We calculate the surface energy and mean nearest-neighbour distance of 9 films with (001) faces with PET-MAD-S 1.6+D3(BJ), running UPET 0.3.1, and collect the results in this table.

```
crystal       crystal structure    film  surface energy (J/m²)  mean nearest-neighbour distance (Å)
KHgSe(001)                 C2/m  21.7 Å                  0.260                                2.925
ThS2(001)                  Pnma   4.3 Å                  0.490                                2.795
KF(001)               rock salt  10.6 Å                  0.338                                2.634
ZrS2(001)                P2_1/c   6.2 Å                  0.793                                2.426
RuSi(001)                 P2_13   7.0 Å                  2.762                                2.419
BaTiS4(001)                C2/c  11.1 Å                  0.416                                2.313
SnO2(001)                rutile   6.4 Å                  2.164                                1.979
LiAlO2(001)            P4_12_12   7.8 Å                  2.052                                1.749
Al2SiO5(001)               Cmcm   4.5 Å                  2.196                                1.728
```

The surface energy ranges from 0.260 J/m² for KHgSe(001) to 2.762 J/m² for RuSi(001). Crystals with a larger mean nearest-neighbour distance mostly have a lower surface energy. RuSi(001) breaks the pattern relative to LiAlO2(001). Its mean nearest-neighbour distance is larger (2.419 Å against 1.749 Å), while its surface energy is higher (2.762 J/m² against 2.052 J/m²). A further exception involves ZrS2(001) and BaTiS4(001). ZrS2(001) has the larger mean nearest-neighbour distance (2.426 Å against 2.313 Å), but its surface energy is higher (0.793 J/m² against 0.416 J/m²). The 3 crystals that contain oxygen have a mean surface energy of 2.137 J/m². The others average 0.843 J/m². With mean nearest-neighbour distances of 2.426 Å and 2.419 Å, ZrS2(001) and RuSi(001) are almost alike in this respect. Their surface energies, 0.793 J/m² and 2.762 J/m², are not.